Elastic constant C11 and shear modulus across a set of crystals of three elements

The workflow computed elastic constant C11 and shear modulus for 16 crystals of three elements. It used PET-OMat-S as the method and UPET 0.3.1 as the program. The results are collected in the following table.

```
crystal,structure,C11 (GPa),shear modulus (GPa)
TiAlO3,R3c,349,88.0
TaNbMo3,R3m,332,82.5
ThRu3Si2,P6/mmm,327,102.5
PtWMo2,P4/mmm,322,94.8
MnFe2Ni,P4mm,267,91.5
Ta3SiC4,P-43m,251,55.4
FeCo6Pt,Fm-3m,247,87.1
FeCo2Pd,P4/mmm,234,76.9
HfNiF6,Fm-3m,201,37.2
LuMnRh2,Heusler,197,58.4
Si14GePb,P-4m2,154,51.6
MgNi2Sb,Heusler,131,35.8
Ga2SiSe,I-42d,87,34.6
LaMgGa,P-62m,78,30.6
Ga2TlSb3,I-4m2,67,19.8
RbHgBr3,cubic perovskite,36,7.7
```

In this table, a higher shear modulus tends to go with a higher elastic constant C11. The tendency has exceptions. Compare MnFe2Ni with TaNbMo3. The shear modulus is 91.5 GPa for MnFe2Ni and 82.5 GPa for TaNbMo3, so it is higher for MnFe2Ni. The elastic constant C11 is 267 GPa for MnFe2Ni and 332 GPa for TaNbMo3, which is lower for MnFe2Ni. Another exception is ThRu3Si2 compared with TiAlO3. ThRu3Si2 has the higher shear modulus, at 102.5 GPa against 88.0 GPa. Its elastic constant C11 is nonetheless lower, at 327 GPa against 349 GPa.